# Calculated density of states near the Fermi level, band gap and elastic constant C12 for crystals of space group Fm-3m

I ran LDA calculations in GPAW for 7 crystals of space group Fm-3m, and the table collects the resulting density of states near the Fermi level, band gap and elastic constant C12.

| crystal | DOS within 0.2 eV of the Fermi level (states/eV per atom) | band gap (eV) | C12 (GPa) |
|---|---|---|---|
| Li3Au | 0.33 | 0.00 | 41.3 |
| AlCu3 | 0.26 | 0.00 | 163.7 |
| Li3Mg | 0.53 | 0.00 | 19.8 |
| Li3Cd | 0.44 | 0.00 | 26.5 |
| AlAg3 | 0.25 | 0.00 | 134.4 |
| Li3Ga | 0.38 | 0.00 | 26.3 |
| Li3Ag | 0.38 | 0.00 | 31.8 |

I see a general tendency for the density of states near the Fermi level to be lower when the elastic constant C12 is higher. It is a tendency, not a law. The tendency does not hold for AlCu3 compared with AlAg3. Although the elastic constant C12 of AlCu3 is higher (163.7 GPa against 134.4 GPa), its density of states near the Fermi level, 0.26 states/eV per atom, is higher than the 0.25 states/eV per atom of AlAg3.

I should mention that LDA usually gives band gaps smaller than those found by measurement.